The product of resistivity and mean free path and density of states near the Fermi level of 6 crystals of four elements are shown below. They were computed with VASP 6.6.1 at the PBEsol level.

| crystal | resistivity × mean free path (×10⁻¹⁶ Ω m²) | DOS within 0.2 eV of the Fermi level (states/eV per atom) |
|---|---|---|
| Ni2Pt2SiGe (P4mm) | 28.862 | 0.13 |
| Ta2VCN2 (Pm) | 17.772 | 0.29 |
| Ta2NbSiC2 (I4mm) | 25.601 | 0.29 |
| Ti2RuMoN2 (Imm2) | 18.751 | 0.39 |
| AgPdSnSb (P3m1) | 11.684 | 0.39 |
| TiNb2CN2 (P-3m1) | 6.526 | 0.42 |

The density of states near the Fermi level of TiNb2CN2 is 0.42 states/eV per atom. This is the highest value in the table. The density of states near the Fermi level of Ni2Pt2SiGe is the lowest, at 0.13 states/eV per atom. Most crystals with a higher density of states near the Fermi level show a smaller product of resistivity and mean free path. Ti2RuMoN2 and Ta2VCN2 are an exception. Ti2RuMoN2 has the higher density of states near the Fermi level (0.39 states/eV per atom against 0.29 states/eV per atom). Yet its product of resistivity and mean free path is larger, at 18.751 ×10⁻¹⁶ Ω m² against 17.772 ×10⁻¹⁶ Ω m².